Crystals that contain magnesium: formation energy and static permittivity

Below are 12 crystals that contain magnesium. The formation energy and static permittivity in the table come from PBEsol calculations run in the unnamed plane-wave code.

```json
[
  {"crystal": "La2MgGeO6", "structure": "R-3", "formation energy (eV/atom)": -2.9335, "static relative permittivity": 27.7},
  {"crystal": "MgHfSe3", "structure": "R-3", "formation energy (eV/atom)": -1.2349, "static relative permittivity": 26.0},
  {"crystal": "MgTi2PbO6", "structure": "Pmm2", "formation energy (eV/atom)": -2.5953, "static relative permittivity": 23.4},
  {"crystal": "Mg2ZrTi3O10", "structure": "Cm", "formation energy (eV/atom)": -3.1127, "static relative permittivity": 23.4},
  {"crystal": "Mg2GeSnO6", "structure": "R3", "formation energy (eV/atom)": -2.1494, "static relative permittivity": 11.0},
  {"crystal": "MgZnTe2", "structure": "P-4m2", "formation energy (eV/atom)": -0.5923, "static relative permittivity": 9.7},
  {"crystal": "CaMg2Hg3O6", "structure": "C2/m", "formation energy (eV/atom)": -1.6477, "static relative permittivity": 8.5},
  {"crystal": "Mg2TeS", "structure": "P3m1", "formation energy (eV/atom)": -1.0746, "static relative permittivity": 8.1},
  {"crystal": "Mg2TeSe", "structure": "I-42d", "formation energy (eV/atom)": -1.0111, "static relative permittivity": 7.8},
  {"crystal": "Mg6Se5S", "structure": "R3", "formation energy (eV/atom)": -1.2517, "static relative permittivity": 7.3},
  {"crystal": "Ca2MgSe3", "structure": "Cc", "formation energy (eV/atom)": -1.5414, "static relative permittivity": 6.8},
  {"crystal": "MgHfF6", "structure": "R-3", "formation energy (eV/atom)": -3.7064, "static relative permittivity": 5.4}
]
```

In this table the formation energy and the static permittivity show no clear relation.